For each of 7 crystals of space group P4/mmm, the table gives the net spin moment per atom, mean nearest-neighbour distance and formation energy as calculated with PBEsol in VASP.

```json
[
  {"crystal": "Mn2ZnCu", "net moment per atom (μB)": 0.000, "mean nearest-neighbour distance (Å)": 2.52, "formation energy (eV/atom)": 0.1516},
  {"crystal": "SrTi3O6", "net moment per atom (μB)": 0.184, "mean nearest-neighbour distance (Å)": 2.06, "formation energy (eV/atom)": -2.7973},
  {"crystal": "Hf5CrN6", "net moment per atom (μB)": 0.213, "mean nearest-neighbour distance (Å)": 2.17, "formation energy (eV/atom)": -1.7372},
  {"crystal": "FePd6Pt", "net moment per atom (μB)": 0.619, "mean nearest-neighbour distance (Å)": 2.69, "formation energy (eV/atom)": -0.0588},
  {"crystal": "Cr5AlSi4", "net moment per atom (μB)": 0.625, "mean nearest-neighbour distance (Å)": 2.48, "formation energy (eV/atom)": -0.1100},
  {"crystal": "CoNi6Pd", "net moment per atom (μB)": 0.726, "mean nearest-neighbour distance (Å)": 2.45, "formation energy (eV/atom)": 0.0168},
  {"crystal": "Fe9Pd2Pt", "net moment per atom (μB)": 2.085, "mean nearest-neighbour distance (Å)": 2.59, "formation energy (eV/atom)": 0.0514}
]
```

On the whole, the formation energy rises with the mean nearest-neighbour distance. Compare FePd6Pt with Mn2ZnCu: the mean nearest-neighbour distance is 2.69 Å against 2.52 Å, so larger for FePd6Pt, while the formation energy of FePd6Pt is lower, -0.0588 eV/atom against 0.1516 eV/atom.